Here 8 crystals of four elements are compared by their density of states near the Fermi level, formation energy and degree of spin polarisation near the Fermi level, each value calculated with PBE as implemented in CP2K.

| crystal | structure | DOS within 0.2 eV of the Fermi level (states/eV per atom) | formation energy (eV/atom) | degree of spin polarisation (%) |
|---|---|---|---|---|
| Mn2NiCuSb2 | R3m | 0.287 | -0.1139 | 26.4 |
| LaLu2TiO6 | P3m1 | 0.193 | -3.1255 | 100.0 |
| TiGaInAs3 | P3m1 | 0.482 | -0.2243 | 86.8 |
| NaLaVO4 | I4mm | 0.505 | -2.6126 | 88.6 |
| CaNiSO | Pmmm | 0.532 | -1.2004 | 62.5 |
| HfCrCN | R3m | 0.359 | -0.8845 | 58.1 |
| La2HfCoO6 | Fm-3m | 0.497 | -2.7650 | 98.2 |
| VMnB2S6 | R-3 | 0.451 | -0.5542 | 99.9 |

Reading down the column, CaNiSO has the highest density of states near the Fermi level, 0.532 states/eV per atom, and LaLu2TiO6 the lowest, 0.193 states/eV per atom. No clear connection between density of states near the Fermi level and formation energy can be read from these values.